Calculated volume per atom and density, crystals of space group R3m

We calculate volume per atom and density for 12 crystals of space group R3m with SevenNet-0, running SevenNet, and list the results below. The column of mean atomic mass comes from the chemical formula alone.

```
crystal,mean atomic mass (u),volume per atom (Å³),density (g/cm³)
Si7C,26.1,17.542,2.5
Si5C3,22.1,12.256,3.0
Si8GeSn,41.6,21.856,3.2
SrCaTeS,71.8,30.375,3.9
MgCdTeS,74.1,29.748,4.1
MgFe4NiO8,31.0,11.067,4.7
LiMg2Cd3O8,37.2,13.157,4.7
GaIn4Sb2P3,86.5,29.035,4.9
ZrHfGe2O6,51.1,14.588,5.8
GeTe,100.1,28.427,5.8
AlAuAsBr,94.7,26.225,6.0
HfNb4C2N3,61.6,11.364,9.0
```

Among these crystals, SrCaTeS shows the largest volume per atom (30.375 Å³), while MgFe4NiO8 shows the smallest (11.067 Å³). The table shows the volume per atom mostly following the mean atomic mass: higher mean atomic mass, larger volume per atom. HfNb4C2N3 and Si7C do not fit the tendency. With the higher mean atomic mass (61.6 u against 26.1 u), HfNb4C2N3 still has the smaller volume per atom (11.364 Å³ against 17.542 Å³). Averaged over the 3 crystals that contain tellurium, the volume per atom is 29.517 Å³, against 17.454 Å³ for the rest.